### Results for minimum optical phonon frequency, maximum zone-centre phonon frequency without LO shift and density of crystals that contain oxygen

Below, 11 crystals that contain oxygen are listed together with their minimum optical phonon frequency, maximum zone-centre phonon frequency without LO shift and density, which were obtained from MACE-MPA-0+D3(BJ) calculations in MACE. The values of mean atomic mass were obtained from the formula, not from the calculations.

| crystal | mean atomic mass (u) | min. optical phonon at Γ (cm⁻¹) | max. phonon at Γ, no LO shift (cm⁻¹) | density (g/cm³) |
|---|---|---|---|---|
| Y2TiPbO6 (R32) | 52.89 | -306.2 | 661.6 | 5.939 |
| ScGaO3 (R-3c) | 32.54 | -252.3 | 693.9 | 5.193 |
| As2Se2O (P4/nmm) | 64.76 | -176.6 | 418.6 | 5.779 |
| SiGe2SnO8 (P3m1) | 35.00 | -162.1 | 1106.2 | 2.643 |
| KLaTi2O6 (I-42m) | 36.97 | -65.6 | 809.9 | 5.180 |
| AsPO4 (Pnma) | 28.32 | -29.1 | 1124.3 | 3.636 |
| Ba2ScBiO6 (R-3) | 62.46 | 15.9 | 702.2 | 6.929 |
| Ca3SnO (Pm-3m) | 50.99 | 119.5 | 287.7 | 3.808 |
| LuGaO3 (R3c) | 58.54 | 125.0 | 636.2 | 8.577 |
| Mg3ZnO4 (P4/mmm) | 25.29 | 139.2 | 567.8 | 4.416 |
| TeO3 (R-3c) | 43.90 | 214.2 | 771.4 | 6.174 |

The values show no evident connection between the minimum optical phonon frequency and the density. For TeO3 a minimum optical phonon frequency of 214.2 cm⁻¹ was obtained, the highest in the set, and for Y2TiPbO6 one of -306.2 cm⁻¹, the lowest. The phonon frequencies are tabulated with imaginary frequencies given a negative sign. An imaginary frequency signals that the structure, as set up, is not stable.